Point defects in crystals that contain sulfur and their maximum shift of a host atom and outward shift of the neighbours

What follows is a table of 20 point defects in crystals that contain sulfur with their maximum shift of a host atom and outward shift of the neighbours. None of the values is measured. All were calculated at the MACE-MPA-0+D3(BJ) level using MACE 0.3.16.

| crystal | crystal structure | defect | max. shift of a host atom (Å) | mean outward shift of neighbours (Å) |
|---|---|---|---|---|
| WMoSe2S2 | Cm | S-on-Se antisite (site 4 of 4), cell of 24 atoms | 0.022 | 0.0 |
| Mo2SeS3 | P3m1 | S vacancy (site 2 of 3), cell of 23 atoms | 0.039 | 0.0 |
| Al3Ga5Se4S4 | P3m1 | Al-on-Ga antisite (site 2 of 5), cell of 48 atoms | 0.040 | 0.0 |
| Ga3InSe3S | P3m1 | Se-on-S antisite, cell of 32 atoms | 0.041 | 0.0 |
| Mo2TeSe2S | P3m1 | Se vacancy (site 1 of 2), cell of 23 atoms | 0.049 | 0.0 |
| Al2SeS | R3m | Se-on-S antisite (site 2 of 2), cell of 32 atoms | 0.064 | 0.1 |
| W2TeSeS2 | P3m1 | Se-on-Te antisite, cell of 24 atoms | 0.078 | -0.1 |
| MoSeS | P-6m2 | Se-on-Mo antisite (next to 6 S), +0.8% biaxial strain in the (0001) plane, cell of 24 atoms | 0.120 | 0.1 |
| ZnCd5Se5S | Pm | Zn-on-Cd antisite (site 5 of 5), cell of 24 atoms | 0.172 | -0.2 |
| GaInS2 | P6_3mc | Ga-on-In antisite, cell of 32 atoms | 0.177 | -0.1 |
| WMoTe2S2 | P3m1 | W vacancy, cell of 23 atoms | 0.202 | -0.1 |
| Sb4Te3S3 | P1 | S-on-Sb antisite (next to 2 S and 4 Te), cell of 40 atoms | 0.446 | 0.1 |
| GeS | – | S-on-Ge antisite, sheet, cell of 32 atoms | 0.497 | 0.2 |
| HfSnS4 | P3m1 | S vacancy (site 1 of 4), cell of 23 atoms | 0.578 | 0.0 |
| In2SeS | P-6m2 | S-on-In antisite (next to 1 In and 3 S), +0.8% biaxial strain in the (0001) plane, cell of 32 atoms | 0.649 | 0.0 |
| Sn2SeS3 | Cm | Se vacancy (site 2 of 2), cell of 23 atoms | 0.708 | 0.0 |
| MgZn2Cd3S6 | P3m1 | S vacancy (site 1 of 6), cell of 35 atoms | 0.818 | 0.0 |
| Sn4SeS7 | R3m | Sn vacancy (next to 6 S), cell of 23 atoms | 0.854 | -0.4 |
| Al3Ga5Se6S2 | P3m1 | Al vacancy (site 1 of 3), cell of 47 atoms | 1.303 | 0.1 |
| Be4CdSe4S | Imm2 | Se vacancy (3-fold site), cell of 29 atoms | 1.411 | 0.1 |

If we set the maximum shift of a host atom against the outward shift of the neighbours, no clear pattern emerges for these crystals. Averaged over the 3 crystals that contain cadmium, the maximum shift of a host atom comes to 0.800 Å. For the remaining crystals the mean is 0.345 Å.